Computed distance to the site's neighbours and change in volume per atom, point defects in crystals that contain germanium

The table lists the distance to the site's neighbours and change in volume per atom of 20 point defects in crystals that contain germanium, calculated with PET-OMat-S in UPET.

| crystal | crystal structure | defect | mean distance to neighbours (Å) | change in volume (%) |
|---|---|---|---|---|
| Zr5Ge3 | P6_3/mcm | 10% Ta | 3.227 | -1.810 |
| K2Ge2Pb2O7 | P-3 | Cs-doped, cell of 39 atoms | 3.096 | 2.154 |
| Zr2Ti2Si3Ge | Pm | Sb-doped, cell of 32 atoms | 2.831 | 2.033 |
| SrGe2PbO6 | P4/mmm | Ca-doped, cell of 40 atoms | 2.690 | -0.443 |
| Co4Si3Ge | R3 | Sn-doped, cell of 32 atoms | 2.661 | 2.067 |
| TiPtGe | half-Heusler | Au-doped, cell of 24 atoms | 2.642 | 0.598 |
| SiGe | C2/m | 5.56% Sb | 2.614 | 1.411 |
| Pt2SiGe | Pmma | 12.5% Ga | 2.593 | -0.389 |
| Si7Ge | R-3m | As-doped, cell of 32 atoms | 2.575 | 0.733 |
| SiGe2 | P3m1 | 25% As, +4.5% biaxial strain in the (0001) plane | 2.501 | -0.634 |
| Si4Ge7Sn | Cm | 8.33% P | 2.449 | 0.036 |
| Si5Ge3 | R3m | Ga-doped, cell of 32 atoms | 2.406 | 0.716 |
| Si3Ge | R3m | P-doped, +1.5% biaxial strain in the (0001) plane, cell of 28 atoms | 2.363 | -0.557 |
| Si2GeC | Pmm2 | Li-doped, cell of 32 atoms | 2.359 | -3.932 |
| Si9GeSnC | Cm | 5.56% Co | 2.226 | -5.527 |
| ZnGeN2 | R3m | In-doped, cell of 28 atoms | 2.178 | 1.761 |
| Ge15Sn | Cm | B-doped, cell of 32 atoms | 2.171 | -3.626 |
| HfGeO4 | I4_1/a | V-doped, cell of 24 atoms | 2.146 | -2.156 |
| Si5Ge2C3 | Imm2 | 10% Ga | 2.058 | 0.702 |
| Si7GeC8 | P3m1 | 14.3% Ga | 2.012 | 2.639 |

The distance to the site's neighbours is largest for Zr5Ge3 with 10% Ta, at 3.227 Å, and smallest for Si7GeC8 with 14.3% Ga, at 2.012 Å. The data give no clear link between the distance to the site's neighbours and the change in volume per atom.